## Crystals that contain niobium: elastic constant C13, elastic constant C33, longitudinal speed of sound and volume per atom

For 7 crystals that contain niobium I ran SevenNet-0 calculations in SevenNet 0.13.0. The table gives the resulting elastic constant C13, elastic constant C33, longitudinal speed of sound and volume per atom.

```
crystal   structure  C13 (GPa)  C33 (GPa)  longitudinal speed of sound (km/s)  volume per atom (Å³)
Nb2SnO6       P-3m1       88.8        210                                 6.0                 11.91
TaNbCo2      P4/mmm      155.8        217                                 4.2                 14.75
NbCo6Mo       P-6m2      176.1        316                                 5.7                 11.85
TaNbCN        P-6m2      187.2        652                                 6.4                 11.42
Nb2Cr2CN       P4mm      191.1        337                                 6.8                 11.31
NbAlCo2      P4/mmm      196.1        331                                 6.1                 13.11
TiNb3CN3        R3m      238.3        340                                 7.4                 10.87
```

Crystals with a higher longitudinal speed of sound mostly have a smaller volume per atom. One exception: NbAlCo2 has a higher longitudinal speed of sound than NbCo6Mo, 6.1 km/s against 5.7 km/s, but its volume per atom is larger, 13.11 Å³ against 11.85 Å³. TiNb3CN3 has the highest longitudinal speed of sound in the table, 7.4 km/s. TaNbCo2 has the lowest, 4.2 km/s. Crystals that contain carbon (3 of them) show a mean longitudinal speed of sound of 6.9 km/s. The others show 5.5 km/s.